This table gives the maximum shift of a host atom, maximum atomic spin moment and gap between filled and empty levels of 6 point defects in crystals that contain chromium. The figures were calculated, using PBEsol within GPAW 26.7.0.

| crystal | crystal structure | defect | max. shift of a host atom (Å) | max. spin moment of an atom (μB) | gap between filled and empty levels (eV) |
|---|---|---|---|---|---|
| CaCrF4 | I4/mcm | F vacancy, cell of 23 atoms | 0.119 | 3.7 | 0.7 |
| CrClO | – | Cl vacancy, sheet, cell of 23 atoms | 0.091 | 3.0 | 0.6 |
| CrGeTe3 | – | Te vacancy, sheet, cell of 29 atoms | 0.584 | 2.9 | 0.1 |
| CrSiTe3 | – | Cr-on-Si antisite, sheet, cell of 30 atoms | 0.570 | 2.8 | 0.2 |
| Cr3AlCl4O4 | – | O vacancy (next to 4 Cr), sheet, cell of 23 atoms | 0.080 | 2.7 | 0.5 |
| NaCrS2 | R-3m | Cr vacancy, cell of 27 atoms | 0.214 | 2.4 | 0.0 |

Of the crystals listed, the F vacancy in CaCrF4 has the largest gap between filled and empty levels (0.7 eV) and the Cr vacancy in NaCrS2 the smallest (0.0 eV). As a general trend, a crystal with a larger maximum atomic spin moment tends to have a larger gap between filled and empty levels too. The trend does not hold for the Te vacancy in CrGeTe3 and the O vacancy in Cr3AlCl4O4. Although the maximum atomic spin moment of the Te vacancy in CrGeTe3 is larger (2.9 μB against 2.7 μB), its gap between filled and empty levels of 0.1 eV is smaller than the 0.5 eV of the O vacancy in Cr3AlCl4O4.